Calculated mean nearest-neighbour distance, density of states near the Fermi level and density of crystals of space group I4/mmm

Calculated values of mean nearest-neighbour distance, density of states near the Fermi level and density are tabulated for 9 crystals of space group I4/mmm. The method is r2SCAN and the program VASP 6.6.1. The mean atomic mass column is obtained from the formula, not from the calculations.

| crystal | mean atomic mass (u) | mean nearest-neighbour distance (Å) | DOS within 0.2 eV of the Fermi level (states/eV per atom) | density (g/cm³) |
|---|---|---|---|---|
| Cu4Ag5 | 88 | 2.6116 | 0.27 | 9.9 |
| HfSi2 | 78 | 2.6684 | 0.57 | 8.2 |
| Hf2MoSi6 | 69 | 2.6355 | 0.31 | 7.6 |
| SrRu2As2 | 88 | 2.6089 | 0.33 | 7.3 |
| Zr3Nb2C5 | 52 | 2.2771 | 0.28 | 7.0 |
| Cd3Te2S | 104 | 2.7931 | 0.17 | 6.6 |
| Ti2NbN3 | 38 | 2.1097 | 0.43 | 6.4 |
| SrZn2Ge2 | 73 | 2.7193 | 0.18 | 6.0 |
| CaNi2Si2 | 43 | 2.4474 | 0.54 | 4.7 |

The mean nearest-neighbour distance and the mean atomic mass tend to rise together. SrZn2Ge2 and Cu4Ag5 go against this: SrZn2Ge2 has the larger mean nearest-neighbour distance (2.7193 Å against 2.6116 Å), yet its mean atomic mass is lower (73 u against 88 u). The mean nearest-neighbour distance ranges from 2.1097 Å for Ti2NbN3 to 2.7931 Å for Cd3Te2S.